The following table gives calculated values for the maximum gap near the Fermi level and maximum atomic spin moment of 7 point defects in crystals that contain zinc. All values come from HSEsol calculations performed in the unnamed plane-wave code. All calculations start from geometries that had been relaxed with PBE.

```
crystal    crystal structure                                      defect  max. gap near the Fermi level (eV)  max. spin moment of an atom (μB)
Mg3Zn2O5                R-3m                  Cu-doped, cell of 40 atoms                                 1.8                             0.628
ZnCdCu2F8               Cccm           Zn interstitial, cell of 25 atoms                                 0.8                             0.715
Mg4ZnO5                 R-3m                   N-doped, cell of 40 atoms                                 3.2                             0.562
Zn2GeSnN4                 Pc   N vacancy (site 4 of 4), cell of 31 atoms                                 1.5                             0.093
HfZnFe2O6                 R3                Zn vacancy, cell of 39 atoms                                 1.7                             3.978
Zn3CdS4                 P3m1                  Sb-doped, cell of 32 atoms                                 1.8                             0.195
MgZn4CdO6                 Cm  Zn vacancy (site 3 of 4), cell of 35 atoms                                 1.6                             0.494
```

No clear relation between the maximum atomic spin moment and the maximum gap near the Fermi level appears in this table. The maximum atomic spin moment is largest for the Zn vacancy in HfZnFe2O6, with 3.978 μB, and smallest for the N vacancy in Zn2GeSnN4, with 0.093 μB.